### Minimum direct gaps of crystals that contain titanium

The table lists minimum direct gaps for 7 crystals that contain titanium, calculated with LAK in VASP 6.6.1. All structures had been relaxed with PBE+D3(BJ) before these calculations. Mean atomic masses follow from the chemical formulas and are not results of the calculations.

```
crystal    structure  minimum direct gap (eV)  mean atomic mass (u)
ZrTiO4         P-3m1                     2.94                  33.8
ZrTiSe2S2       P3m1                     0.54                  60.2
TiBr2F2         Cmmm                     0.98                  49.1
TiSn4S10        C2/m                     1.10                  56.2
TiCdCl6           C2                     2.36                  46.6
TiSeS            R3m                     1.15                  53.0
TiSnS4         P-3m1                     0.93                  49.1
```

The minimum direct gap ranges from 0.54 eV for ZrTiSe2S2 to 2.94 eV for ZrTiO4. A higher mean atomic mass generally goes with a smaller minimum direct gap in this set. TiSn4S10 departs from this. Its mean atomic mass is higher than that of TiSnS4 (56.2 u against 49.1 u), yet its minimum direct gap is larger (1.10 eV against 0.93 eV). Of the crystals listed, 4 contain sulfur. Their mean minimum direct gap is 0.93 eV, compared with 2.09 eV for the others.